Here you will find calculated values of the density and formation energy for 11 crystals that contain bismuth. The calculations were done with PBEsol in VASP.

| crystal | density (g/cm³) | formation energy (eV/atom) |
|---|---|---|
| NaBiSe2 (R3m) | 4.847 | −0.513 |
| In4Bi3Sb (I4mm) | 8.697 | −0.003 |
| AuBiPI (R3m) | 8.433 | −0.101 |
| SrFePbBiO6 (F-43m) | 8.111 | −1.519 |
| Y3BiS2O4 (Amm2) | 6.065 | −2.642 |
| ScGe2BiTe4Se (Cm) | 6.301 | −0.408 |
| Sc2NiBiO6 (R3) | 6.473 | −2.246 |
| Li2LuBiS4 (C2/m) | 5.511 | −1.319 |
| CaZrPd4Bi2 (R-3m) | 10.277 | −0.605 |
| In5BiSb4 (Cm) | 5.967 | −0.041 |
| BaSr3BiSb (Imm2) | 5.297 | −0.805 |

The density ranges from 4.847 g/cm³ for NaBiSe2 to 10.277 g/cm³ for CaZrPd4Bi2. The formation energy does not follow the density in any clear way here.